Effective hole mass, mean nearest-neighbour distance and effective electron mass across crystals of space group P-3m1

What we had here were 8 crystals of space group P-3m1, and for each of them we calculated the effective hole mass, mean nearest-neighbour distance and effective electron mass with PBEsol, using VASP.

| crystal | hole mass (mₑ) | mean nearest-neighbour distance (Å) | electron mass (mₑ) |
|---|---|---|---|
| SrMg2Sb2 | 0.24 | 2.96 | 0.29 |
| Mg3Te2Se | 0.31 | 2.86 | 0.23 |
| NaAgCl2 | 1.31 | 2.75 | 0.39 |
| CsAu3Se2 | 0.41 | 2.66 | 0.33 |
| NaLiS2 | 1.43 | 2.44 | 0.50 |
| SrMg2N2 | 0.47 | 2.27 | 0.19 |
| HfSn2O6 | 1.35 | 2.18 | 0.26 |
| LaYAl2O6 | 1.69 | 1.94 | 0.40 |

As a tendency rather than a strict rule, the crystals with the larger effective hole masses had the smaller mean nearest-neighbour distances. An exception we marked was NaAgCl2. Its effective hole mass of 1.31 mₑ was larger than the 0.41 mₑ of CsAu3Se2, but its mean nearest-neighbour distance of 2.75 Å came out larger than the 2.66 Å of CsAu3Se2. Of all the crystals, SrMg2Sb2 had the largest mean nearest-neighbour distance, 2.96 Å, and LaYAl2O6 had the smallest mean nearest-neighbour distance, 1.94 Å.